Volume per atom and maximum zone-centre phonon frequency without LO shift for a set of crystals that contain cadmium

Below are calculated volume per atom and maximum zone-centre phonon frequency without LO shift for 6 crystals that contain cadmium. The calculations used PET-MAD-S 1.6 and ran in UPET 0.3.1.

```
crystal                    volume per atom (Å³)  max. phonon at Γ, no LO shift (cm⁻¹)
Mg2ZnCdTe4 (Cm)                          32.652                                274.08
CsCdF3 (cubic perovskite)                17.895                                378.75
BeCd2SeS2 (Imm2)                         22.133                                556.46
CaCd2S3 (Cmmm)                           24.282                                320.75
MgCdS2 (R3m)                             23.995                                343.65
Cd6Te2SeS3 (P3m1)                        28.962                                288.92
```

The volume per atom ranges from 17.895 Å³ for CsCdF3 up to 32.652 Å³ for Mg2ZnCdTe4. There is a clear trend. A larger volume per atom tends to come with a lower maximum zone-centre phonon frequency without LO shift. A few crystals may break it. BeCd2SeS2 and CsCdF3 go against the trend. The volume per atom is 22.133 Å³ for BeCd2SeS2 and 17.895 Å³ for CsCdF3. But the maximum zone-centre phonon frequency without LO shift is 556.46 cm⁻¹ for BeCd2SeS2 and 378.75 cm⁻¹ for CsCdF3, so it is higher for BeCd2SeS2.

Not every crystal here may be possible to make. Calculations of this kind cannot settle that, and some of these crystals exist only on paper.